### A table of point defects in crystals that contain selenium with their maximum gap near the Fermi level, change in volume per atom and distance to the site's neighbours

Below are 11 point defects in crystals that contain selenium. Their maximum gap near the Fermi level, change in volume per atom and distance to the site's neighbours come from r2SCAN calculations carried out in the unnamed plane-wave code.

```
crystal      crystal structure                      defect  max. gap near the Fermi level (eV)  change in volume (%)  mean distance to neighbours (Å)
CdSe                  wurtzite                    12.5% Zn                               1.150                −2.877                           2.4920
CdCuAgSiSe4                I-4  Zn-doped, cell of 32 atoms                               0.652                −1.335                           2.5436
Ge2Se3S                     C2                    8.33% As                               0.985                −0.902                           2.4380
Ga4GeSb2Se               I-42m   S-doped, cell of 40 atoms                               0.298                −0.719                           2.5001
Mg2Pb4Se3S3                 Cm  As-doped, cell of 24 atoms                               0.551                −0.010                           2.9485
IrSnSe                  P2_1/c  Sb-doped, cell of 36 atoms                               0.418                 0.166                           2.6593
Ge2SnTe2Se                  Cm  Au-doped, cell of 24 atoms                               0.573                 0.293                           3.0409
Mg2GaCuSe4               I-42m  Cl-doped, cell of 40 atoms                               0.620                 0.953                           2.6957
Cu2ZnSnSe4                 I-4  Al-doped, cell of 32 atoms                               0.482                 2.331                           2.4284
ZnCd5Se2S4                  Cm  Cl-doped, cell of 24 atoms                               1.343                 2.533                           2.7547
MgCdSe2                   P3m1   I-doped, cell of 36 atoms                               1.898                 2.794                           3.0069
```

In this table, the maximum gap near the Fermi level and the distance to the site's neighbours show no clear relation.